# Table of mean nearest-neighbour distance, surface energy and density of states near the Fermi level for films with (11-20) faces

Below are mean nearest-neighbour distance, surface energy and density of states near the Fermi level for 8 films with (11-20) faces. Every value is a calculated result. The calculations used LDA and were run in the unnamed code.

| crystal | crystal structure | film | mean nearest-neighbour distance (Å) | surface energy (J/m²) | DOS within 0.2 eV of the Fermi level (states/eV per atom) |
|---|---|---|---|---|---|
| Au2PtIr(11-20) | P-6m2 | 6.9 Å | 2.599 | 1.9 | 0.992 |
| LaCo2Ge(11-20) | R-3m | 4.0 Å | 2.278 | 1.7 | 0.963 |
| NiCu3(11-20) | R-3m | 3.7 Å | 2.360 | 2.4 | 0.823 |
| YTaC2(11-20) | R-3m | 4.9 Å | 2.187 | 3.1 | 0.502 |
| TiTaNbC3(11-20) | P3m1 | 6.2 Å | 2.071 | 3.9 | 0.467 |
| HfWN2(11-20) | P-6m2 | 8.7 Å | 2.097 | 2.8 | 0.456 |
| TiWC2(11-20) | R-3m | 6.0 Å | 2.040 | 3.6 | 0.435 |
| WMo2C3(11-20) | P-6m2 | 8.6 Å | 2.106 | 4.1 | 0.421 |

In this table, a higher density of states near the Fermi level tends to go with a larger mean nearest-neighbour distance. The tendency has exceptions. Compare TiTaNbC3(11-20) with WMo2C3(11-20). The density of states near the Fermi level is 0.467 states/eV per atom for TiTaNbC3(11-20) and 0.421 states/eV per atom for WMo2C3(11-20), so it is higher for TiTaNbC3(11-20). The mean nearest-neighbour distance is 2.071 Å for TiTaNbC3(11-20) and 2.106 Å for WMo2C3(11-20), which is smaller for TiTaNbC3(11-20). The mean nearest-neighbour distance ranges from 2.040 Å for TiWC2(11-20) to 2.599 Å for Au2PtIr(11-20).